For 15 point defects in crystals that contain manganese, the distance to the site's neighbours and change in volume per atom listed in the table are results of calculations carried out with the chgnet package at the CHGNet 0.3.0 level.

| crystal | crystal structure | defect | mean distance to neighbours (Å) | change in volume (%) |
|---|---|---|---|---|
| MnCoGe2 | P6/mmm | Ir-doped, cell of 36 atoms | 2.59 | 1.75 |
| Mn3O4 | I4_1/amd | Cd-doped, cell of 28 atoms | 2.18 | 1.50 |
| MnGaCo2 | Heusler | Ge-doped, cell of 32 atoms | 2.46 | 0.07 |
| MnNiTeSe | P3m1 | 16.7% P | 2.28 | -4.81 |
| Mn | fcc | 6.25% Mo | 2.54 | 2.75 |
| ScMnSi | P-62m | 16.7% As | 2.70 | 0.69 |
| Mn2Ni5Pt | P4/mmm | 20% Cu | 2.55 | 1.68 |
| Mn2P | P-62m | Te-doped, cell of 27 atoms | 2.65 | 3.96 |
| MnNi3 | Cu3Au type | 4.17% Al | 2.54 | 0.92 |
| MnNi | CsCl type | 6.25% Pt | 2.60 | 1.59 |
| Mn3Si | Fm-3m | Ge-doped, cell of 32 atoms | 2.48 | 0.49 |
| CsMnI3 | P6_3/mmc | K-doped, cell of 30 atoms | 4.20 | -1.10 |
| Na4Li2MnCl8 | I4/mmm | Br-doped, cell of 30 atoms | 2.86 | 1.44 |
| Mn2AlB2 | Cmmm | 10% Pb | 2.49 | 2.31 |
| MnGa2S4 | I-4 | 10% Zn | 2.36 | 0.43 |

Cd-doped Mn3O4 has the smallest distance to the site's neighbours in the table, 2.18 Å, whereas that of K-doped CsMnI3, 4.20 Å, is the largest. Across the table, the distance to the site's neighbours and the change in volume per atom appear largely unrelated.